Calculated maximum atomic spin moments of crystals of space group I4/mmm

This page collects calculated maximum atomic spin moments for 6 crystals of space group I4/mmm. The calculations used r2SCAN+rVV10 as implemented in the unnamed code. The geometries used here were relaxed with PBEsol in a separate step. Mean atomic masses come directly from the formulas, not from the calculations.

```
crystal	max. spin moment of an atom (μB)	mean atomic mass (u)
CaCo2P2	0.7	44.0
HoOs2Ge2	3.9	138.1
FeNi2	2.9	57.7
HoOs2Sn2	3.8	156.6
BaCo2As2	0.4	81.0
FeCo4Pt3	3.2	109.6
```

At the two ends of the maximum atomic spin moment range are HoOs2Ge2, with 3.9 μB, and BaCo2As2, with 0.4 μB. The mean atomic mass and the maximum atomic spin moment tend to rise together: where the mean atomic mass is higher, the maximum atomic spin moment is usually larger. An exception appears with HoOs2Sn2, whose mean atomic mass of 156.6 u exceeds that of HoOs2Ge2 (138.1 u). Its maximum atomic spin moment, 3.8 μB, is nevertheless smaller than that of HoOs2Ge2, 3.9 μB.